### Computed mean nearest-neighbour distance and density of crystals of space group Cmmm

This table gives calculated values of the mean nearest-neighbour distance and density for 18 crystals of space group Cmmm. The calculations used r2SCAN and were carried out in VASP 6.6.1. Of the quantities listed, the mean atomic mass alone is taken from the formula and not from the calculations.

| crystal | mean atomic mass (u) | mean nearest-neighbour distance (Å) | density (g/cm³) |
|---|---|---|---|
| Ag9AuBi2 | 132.1 | 2.920 | 11.301 |
| Ta2NiO6 | 57.4 | 1.952 | 8.394 |
| Hf2SiSnO8 | 52.6 | 1.911 | 7.864 |
| In4SbAs2P | 95.2 | 2.812 | 6.670 |
| ReWO6 | 58.3 | 1.887 | 6.514 |
| CaZn2Cu3 | 60.2 | 2.592 | 6.374 |
| Ba4TiRuO8 | 59.0 | 2.200 | 6.356 |
| Sn4TeSe3 | 104.9 | 3.022 | 6.113 |
| MgZnSn2O4 | 48.9 | 2.143 | 5.922 |
| Y2ScAlN4 | 38.2 | 2.227 | 5.017 |
| AlWS4 | 56.5 | 2.351 | 4.936 |
| TaSbO5 | 54.7 | 1.902 | 4.911 |
| Mg6Te5Se | 71.9 | 2.869 | 4.708 |
| ZrTi2SiO8 | 28.6 | 1.883 | 4.602 |
| NbAl3C4 | 27.7 | 2.145 | 4.572 |
| ScPO4 | 23.3 | 1.760 | 4.048 |
| Ba3Ni | 117.7 | 3.070 | 3.975 |
| Na2YTe2F | 68.2 | 2.720 | 3.967 |

The largest mean nearest-neighbour distance in the table belongs to Ba3Ni, with 3.070 Å. The smallest mean nearest-neighbour distance is that of ScPO4, with 1.760 Å. As a rule, though with some deviations, the crystals whose mean atomic mass is higher are also those whose mean nearest-neighbour distance is larger. A counterexample is provided by ReWO6 and Y2ScAlN4. With a mean atomic mass of 58.3 u, ReWO6 exceeds the 38.2 u of Y2ScAlN4 in this respect, yet its mean nearest-neighbour distance is smaller: 1.887 Å, as opposed to 2.227 Å for Y2ScAlN4.